# Calculated volume per atom and density for crystals that contain phosphorus

This table holds calculated volume per atom and density for 16 crystals that contain phosphorus. The method is RPBE, and the program is SIESTA 5.4.2. Mean atomic mass is given for reference. It is determined by the formula, not computed.

\begin{tabular}{lrrrr}
\hline
crystal & structure & volume per atom (Å³) & mean atomic mass (u) & density (g/cm³) \\
\hline
Al2GaP2N & P3m1 & 18.1 & 33.3 & 3.046 \\
B2PN & P-4m2 & 8.9 & 16.7 & 3.099 \\
Al4AsP3 & R-3m & 17.2 & 34.5 & 3.324 \\
Al3SbAsP & P3m1 & 25.3 & 51.4 & 3.378 \\
AlGaInP3 & P3m1 & 23.4 & 50.7 & 3.602 \\
NbPO5 & P4/nmm & 13.1 & 29.1 & 3.693 \\
Al2SbP & R-3m & 20.3 & 51.7 & 4.225 \\
GaIn3P4 & R3m & 26.1 & 67.3 & 4.274 \\
Ga2SbP & P3m1 & 26.6 & 73.0 & 4.561 \\
AlGa5Sb5P & Cm & 29.8 & 84.6 & 4.716 \\
Ga3Sb2P & I-4m2 & 28.1 & 80.6 & 4.765 \\
Ba2LaPO6 & Fm-3m & 14.6 & 54.1 & 6.153 \\
NbP & I4\_1md & 16.3 & 61.9 & 6.324 \\
TaNbAsP & Imm2 & 17.2 & 94.9 & 9.185 \\
HfP & P6\_3/mmc & 18.4 & 104.7 & 9.472 \\
Ta2AsP & Imm2 & 17.1 & 116.9 & 11.357 \\
\hline
\end{tabular}

The density ranges from 3.046 g/cm³ for Al2GaP2N up to 11.357 g/cm³ for Ta2AsP. Crystals with a higher mean atomic mass mostly have a higher density too. Ga2SbP and Ba2LaPO6 go against this. Ga2SbP has the higher mean atomic mass, 73.0 u to 54.1 u, while its density of 4.561 g/cm³ is lower than the 6.153 g/cm³ of Ba2LaPO6. The atoms of Ga2SbP are heavier, yet Ga2SbP is the less dense of the two. The reason is volume: each atom takes up 26.6 Å³ in Ga2SbP, against 14.6 Å³ in Ba2LaPO6. Density is mean atomic mass over volume per atom, so the extra room outweighs the extra mass. The 6 crystals that contain aluminium have a mean density of 3.715 g/cm³. The others average 6.288 g/cm³.

Since RPBE usually overestimates volumes slightly, the densities it gives are usually slightly too low.